### Crystals of three elements, with formation energy, density and mean nearest-neighbour distance

We calculated the formation energy, density and mean nearest-neighbour distance of 11 crystals of three elements with SevenNet-l3i5, using SevenNet 0.13.0. The table collects the results. Mean atomic mass comes straight from the formula, not from the calculations.

```
crystal	structure	mean atomic mass (u)	formation energy (eV/atom)	density (g/cm³)	mean nearest-neighbour distance (Å)
KB3C5	Amm2	14.62	0.0732	1.718	1.639
GaSnH5	Immm	27.64	0.2964	3.950	1.734
MgHF	P4/nmm	14.77	-1.7619	2.559	2.102
K3SbO3	I-43m	41.01	-1.5475	3.021	2.294
NbCu3S4	P-43m	51.47	-0.6063	4.048	2.343
Al7As4P3	C2	41.53	-0.5677	3.107	2.407
Mg3ZnS4	Cm	33.32	-1.2641	2.468	2.414
Na3TaS4	P-43m	47.27	-1.1092	1.904	2.497
Zn2Fe3Au	P-3m1	82.54	0.0226	9.982	2.534
Ba2SrO3	P-3m1	68.38	-2.5599	5.527	2.720
Hg4TeSe3	P3m1	145.86	-0.1881	7.458	2.736
```

The formation energy ranges from −2.5599 eV/atom for Ba2SrO3 up to 0.2964 eV/atom for GaSnH5. In this table the mean nearest-neighbour distance and the formation energy show no clear relation. Ba2SrO3 (mean nearest-neighbour distance 2.720 Å) and Hg4TeSe3 (mean nearest-neighbour distance 2.736 Å) are nearly level in mean nearest-neighbour distance. In formation energy they differ clearly, −2.5599 eV/atom against −0.1881 eV/atom.